## Computed values of volume per atom and formation energy for crystals of three elements

This table holds calculated volume per atom and formation energy for 10 crystals of three elements. I ran the calculations in MACE at the MACE-MPA-0 level. The mean atomic mass in the table is not a calculated result. It follows from the formula.

```
crystal	structure	volume per atom (Å³)	mean atomic mass (u)	formation energy (eV/atom)
HfTa3Si4	Pm	15.6	104.2	-0.53
Sc2SiO5	Cmc2_1	11.7	24.7	-3.27
SnPN3	Amm2	14.2	38.3	-0.08
ZnPb2S3	I4/mmm	26.3	96.0	-0.48
Ta3WC4	C2/c	11.0	96.8	-0.44
Al2BiAs	P3m1	27.9	84.5	-0.13
Zr3AlC2	P6_3/mmc	16.0	54.1	-0.76
InPt5Si	P4/mmm	16.2	159.8	-0.55
ZnSnP2	I-42d	23.4	61.5	-0.21
Pd5PtGe3	Amm2	15.6	105.0	-0.53
```

The formation energy of SnPN3, -0.08 eV/atom, is the highest in the table, and that of Sc2SiO5, -3.27 eV/atom, is the lowest. The volume per atom and the formation energy do not appear to be related in any clear way here.